**Band gaps for a set of crystals of space group P4/mmm**

Collected here are the band gaps of 13 crystals of space group P4/mmm, as obtained from WC calculations in GPAW 26.7.0. Prior to the calculations reported here, each structure was relaxed with r2SCAN. The mean atomic mass follows from the chemical formula alone and is not a result of the calculations.

\begin{tabular}{lrr}
\hline
crystal & mean atomic mass (u) & band gap (eV) \\
\hline
SrCaZr2O6 & 40.61 & 3.28 \\
ScNbPb2O6 & 64.83 & 1.39 \\
CsPbI2Br & 134.76 & 1.32 \\
Ba2ScNbO6 & 50.85 & 0.52 \\
CsGeI2Br & 107.85 & 0.44 \\
Mg3ZnSe4 & 56.77 & 0.29 \\
CsSnI2Br & 117.06 & 0.28 \\
LiHf2AlO6 & 48.69 & 0.00 \\
AgAu2Sn & 155.13 & 0.00 \\
Li5HfAs2N & 41.89 & 0.00 \\
Al4CoCu & 38.40 & 0.00 \\
Al2SbAs & 62.66 & 0.00 \\
CuGeTeSe & 85.69 & 0.00 \\
\hline
\end{tabular}

The band gap shows no steady trend through CsGeI2Br 0.44 eV, CsSnI2Br 0.28 eV, CsPbI2Br 1.32 eV, where a single element descends its group. Judging from these values, band gap and mean atomic mass are not related in any evident manner. Averaged over the 4 crystals that contain oxygen, the band gap is 1.30 eV. For the remaining crystals the mean is 0.26 eV.